## Computed net spin moment per atom and mean nearest-neighbour distance across crystals of space group Pmm2

Below are the net spin moment per atom and mean nearest-neighbour distance of 8 crystals of space group Pmm2. All values come from PBE calculations run in VASP.

| crystal | net moment per atom (μB) | mean nearest-neighbour distance (Å) |
|---|---|---|
| Sr2ZrRuO6 | 0.2 | 2.1759 |
| LaCoTeO2 | 0.5 | 2.2546 |
| Mg3Mn2Cd3O8 | 0.6 | 2.1778 |
| Co2Ni6Pd3Pt | 0.8 | 2.5462 |
| Fe2Co2Ni7Pt | 1.1 | 2.4887 |
| MnCoNi4Pt2 | 1.1 | 2.5282 |
| Fe2CoPt3Rh2 | 1.2 | 2.6673 |
| MnCo2Ni | 1.4 | 2.4623 |

With some exceptions, the crystals whose net spin moment per atom is larger also show a larger mean nearest-neighbour distance. Against this trend, MnCo2Ni has a larger net spin moment per atom than Co2Ni6Pd3Pt (1.4 μB and 0.8 μB), but its mean nearest-neighbour distance of 2.4623 Å is smaller than the 2.5462 Å of Co2Ni6Pd3Pt. At 2.6673 Å, the mean nearest-neighbour distance of Fe2CoPt3Rh2 is the largest in the set, while Sr2ZrRuO6 comes lowest with 2.1759 Å.